### Computed entropy at 298 K, transverse speed of sound and lattice parameter a of crystals of space group Im-3m

For 9 crystals of space group Im-3m, I calculated the entropy at 298 K, transverse speed of sound and lattice parameter a with PET-OMAD-S in UPET, and the results are in the table below.

| crystal | entropy at 298 K (J/(K·mol of atoms)) | transverse speed of sound (km/s) | a (Å) |
|---|---|---|---|
| Sc4Ag3Rh | 39.13 | 2.35 | 6.65 |
| Sc4Cu3Ru | 34.09 | 2.74 | 6.39 |
| Li3ScPd4 | 30.45 | 2.13 | 6.07 |
| Ti4Fe3Re | 26.27 | 3.15 | 5.94 |
| Ti4BeRu3 | 25.94 | 3.36 | 6.05 |
| Al4Rh3Ir | 25.78 | 3.28 | 5.95 |
| Al3Ru4Si | 24.73 | 3.66 | 5.90 |
| TiRu4Si3 | 24.05 | 3.80 | 5.87 |
| Ti4Be3Ru | 21.81 | 3.45 | 5.93 |

- Looking at entropy at 298 K, Sc4Ag3Rh comes out highest at 39.13 J/(K·mol of atoms) and Ti4Be3Ru lowest at 21.81 J/(K·mol of atoms).
- Where the lattice parameter a is larger, the entropy at 298 K tends to be higher too.
- Against this, Ti4BeRu3 has a larger lattice parameter a than Ti4Fe3Re (6.05 Å against 5.94 Å), while its entropy at 298 K is lower: 25.94 J/(K·mol of atoms) against 26.27 J/(K·mol of atoms).
- A mean entropy at 298 K of 34.56 J/(K·mol of atoms) holds for the 3 crystals that contain scandium, compared with 24.76 J/(K·mol of atoms) for the others.